**Calculated density, Fermi velocity and density of states near the Fermi level of crystals of two elements**

For 10 crystals of two elements, the density, Fermi velocity and density of states near the Fermi level given below were calculated with r2SCAN in VASP 6.6.1.

\begin{tabular}{lrrrr}
\hline
crystal & structure & density (g/cm³) & mean Fermi velocity (×10⁵ m/s) & DOS within 0.2 eV of the Fermi level (states/eV per atom) \\
\hline
Zn3Cd & I4/mmm & 7.8 & 14.05 & 0.3 \\
Ag3Hg & Cu3Au type & 11.8 & 12.39 & 0.3 \\
PtSe & rock salt & 12.6 & 11.54 & 0.5 \\
LaTe & rock salt & 6.5 & 6.70 & 0.7 \\
TaW & Cmmm & 18.0 & 6.48 & 0.7 \\
ScAl2 & P6/mmm & 3.0 & 5.85 & 0.4 \\
VRe & CsCl type & 14.3 & 5.25 & 0.4 \\
ZrHg3 & Cu3Au type & 13.3 & 3.97 & 0.8 \\
ScAl & Fd-3m & 3.1 & 3.34 & 1.1 \\
CuF & zinc blende & 5.0 & 0.87 & 1.3 \\
\hline
\end{tabular}

No crystal in the table exceeds TaW in density, at 18.0 g/cm³, and none falls below ScAl2, at 3.0 g/cm³. Between the density and the Fermi velocity of these crystals there is no clear connection.